The data cover 10 manganese vacancies. For each one the table gives the outward shift of the neighbours and density of states near the Fermi level. We calculated them with PBEsol, using VASP 6.6.1.

| crystal | crystal structure | defect | mean outward shift of neighbours (Å) | DOS within 0.4 eV of the Fermi level (states/eV per atom) |
|---|---|---|---|---|
| MnB2 | P6/mmm | Mn vacancy, cell of 23 atoms | -0.04 | 0.32 |
| MnS2 | Pa-3 | Mn vacancy, cell of 23 atoms | 0.08 | 0.61 |
| Mn2Cu2SbAs | P4mm | Mn vacancy (next to 1 As, 4 Cu and 4 Sb), cell of 23 atoms | -0.02 | 0.56 |
| MnAu | CsCl type | Mn vacancy, cell of 31 atoms | -0.11 | 0.60 |
| MnFe3 | P4/mmm | Mn vacancy, cell of 31 atoms | -0.05 | 1.27 |
| MnO2 | P4_2/mnm | Mn vacancy, cell of 23 atoms | 0.12 | 0.48 |
| Mn2As | P4/nmm | Mn vacancy (12-fold site), cell of 23 atoms | -0.02 | 0.75 |
| MnSe2 | Pa-3 | Mn vacancy, cell of 23 atoms | 0.07 | 0.67 |
| ZrMn2 | cubic Laves | Mn vacancy, cell of 23 atoms | -0.01 | 1.32 |
| MnO | rock salt | Mn vacancy, cell of 31 atoms | 0.17 | 0.54 |

The highest density of states near the Fermi level belongs to the Mn vacancy in ZrMn2 (1.32 states/eV per atom). The lowest density of states near the Fermi level belongs to the Mn vacancy in MnB2 (0.32 states/eV per atom). Knowing the outward shift of the neighbours of a crystal here does not help predict its density of states near the Fermi level.